**Table of net spin moment per atom and band gap on the k-point mesh for crystals that contain oxygen**

The following entries cover 13 crystals that contain oxygen. Their net spin moment per atom and band gap on the k-point mesh are calculated values, obtained with r2SCAN in VASP 6.6.1. The calculations start from structures relaxed beforehand with PBE+U. Zero stands for any gap under 0.1 eV. The mean atomic mass requires no calculation beyond the formula itself.

```
crystal             net moment per atom (μB)  mean atomic mass (u)  gap on the k-point mesh (eV)
Li5NiSi2O8 (C2)                        0.188                    17                           1.2
Li2Fe2B2O7 (P-31c)                     0.000                    20                           2.4
NiSO4 (Cmcm)                           0.000                    26                           2.8
Mg2Mn9GaO16 (R3m)                      1.357                    31                           0.0
CoSeO3F (P2_1/c)                       0.000                    34                           0.8
NbFeO2F2 (Imma)                        0.658                    36                           0.0
K2Nb5FeO15 (Cmmm)                      0.218                    36                           1.4
V4AuO10 (C2/m)                         0.067                    37                           0.0
KSrVO3 (Cmce)                          0.000                    38                           1.2
Ba2SrV2O8 (R3m)                        0.001                    46                           3.9
Cs2CoSe2O6 (C2/m)                      0.000                    53                           1.8
CaNi3Pt4O12 (Im-3)                     0.300                    59                           0.3
ZrMn4Pb5O15 (Pmm2)                     0.482                    63                           0.0
```

A larger net spin moment per atom generally goes with a smaller band gap on the k-point mesh in this table, with some exceptions. Compared with CoSeO3F, K2Nb5FeO15 has the larger net spin moment per atom (0.218 μB against 0.000 μB) and yet the larger band gap on the k-point mesh (1.4 eV against 0.8 eV). These calculations say nothing about whether each crystal can be prepared, and some of them exist only on paper.